# Computed values: lattice parameter b and band gap of crystals of space group Pm that contain germanium

The table lists 11 crystals of space group Pm that contain germanium with their lattice parameter b and band gap. All values were calculated with rev-vdW-DF2 in VASP.

| crystal | b (Å) | band gap (eV) |
|---|---|---|
| Ge3PbSe3S | 3.93 | 0.64 |
| Si3Ge | 3.91 | 0.51 |
| Ge3SnAsS2Cl | 3.89 | 0.47 |
| Ge2Sn2TeS3 | 3.94 | 0.38 |
| GeBiSbTe4 | 4.32 | 0.27 |
| Ge4Te3S | 4.12 | 0.24 |
| GeSeS | 3.52 | 0.00 |
| ScGeSbTe3Se | 4.12 | 0.00 |
| NiIrSiGe | 3.46 | 0.00 |
| GeSn2Pb | 4.57 | 0.00 |
| SiGeSn2 | 4.33 | 0.00 |

These crystals show no clear relation between lattice parameter b and band gap. GeBiSbTe4 has a lattice parameter b of 4.32 Å, and SiGeSn2 one of 4.33 Å. That is nearly the same. Yet the band gap is 0.27 eV for GeBiSbTe4 and 0.00 eV for SiGeSn2.